# Computed degrees of spin polarisation near the Fermi level for a set of crystals that contain nickel

For 17 crystals that contain nickel, the degrees of spin polarisation near the Fermi level given below were obtained from AM05 calculations performed with SIESTA 5.4.2. Unlike the other columns, the mean atomic mass is determined by the formula alone and is not a result of the calculations.

```
crystal      structure  degree of spin polarisation (%)  mean atomic mass (u)
Fe2Ni           I4/mmm                               14                 56.79
CaCoNiP2         I-4m2                               22                 43.93
MnNi2Sn        Heusler                               26                 72.76
CaCoNiSb2        I-4m2                               28                 80.24
MnInNi2        Heusler                               33                 71.79
CaCoNiAs2        I-4m2                               33                 61.51
NiPt            P4/mmm                               38                126.89
CaCoNiBi2        I-4m2                               39                115.13
FeNi2           I4/mmm                               51                 57.74
NiAu              R-3m                               62                127.83
FeNi2             Cmmm                               63                 57.74
Ni2AgRh           P3m1                               65                 82.04
FeNi2      cubic Laves                               67                 57.74
CoNiCu              C2                               73                 60.39
Ni2Pt            P-3m1                               76                104.16
Ni3Au       Cu3Au type                               76                 93.26
FeNi         CsCl type                               79                 57.27
```

The highest degree of spin polarisation near the Fermi level in the table is that of FeNi, at 79 %, whereas Fe2Ni, at 14 %, has the lowest. No clear relation between the mean atomic mass and the degree of spin polarisation near the Fermi level is apparent in these data. Those 4 crystals that contain calcium show a mean degree of spin polarisation near the Fermi level of 30 %, whereas the others show 56 %. Descending the group, the degree of spin polarisation near the Fermi level shows no consistent direction (CaCoNiP2 22 %, CaCoNiAs2 33 %, CaCoNiSb2 28 %, CaCoNiBi2 39 %).